Densities of states near the Fermi level of crystals of four elements

The table below lists densities of states near the Fermi level for 13 crystals of four elements, calculated with WC in FLEUR. Geometries come from an earlier relaxation with PBEsol. Mean atomic mass comes from the formula alone, not from the calculations.

| crystal | structure | DOS within 0.2 eV of the Fermi level (states/eV per atom) | mean atomic mass (u) |
|---|---|---|---|
| Zr2TiNbSi4 | Pmmm | 0.50 | 54 |
| MnFeCoNi | Pmmm | 1.37 | 57 |
| ZrTi2TaSi4 | Pmmm | 0.53 | 60 |
| CoNi2IrSi4 | Pm | 0.36 | 60 |
| NbWMoSi6 | Fmm2 | 0.29 | 60 |
| TiTaCN | R3m | 0.33 | 64 |
| Zr2HfCN2 | I4/mmm | 0.26 | 67 |
| LuFePO | P4/nmm | 0.42 | 69 |
| MnFe2Ni5Pt2 | P4mm | 1.30 | 85 |
| CdFeNiPb | P4mm | 0.85 | 109 |
| TaMnSi2Pb2 | C2/m | 0.59 | 118 |
| Cd2Pb2Sb3P | C2 | 0.11 | 129 |
| Hf6SiSnB | P-6 | 0.51 | 137 |

Density of states near the Fermi level ranges from 0.11 states/eV per atom for Cd2Pb2Sb3P to 1.37 states/eV per atom for MnFeCoNi. Sorted by density of states near the Fermi level, the mean atomic mass values are scattered without a clear pattern. Splitting the table, the 3 crystals that contain manganese average 1.09 states/eV per atom in density of states near the Fermi level, against 0.42 states/eV per atom for all others.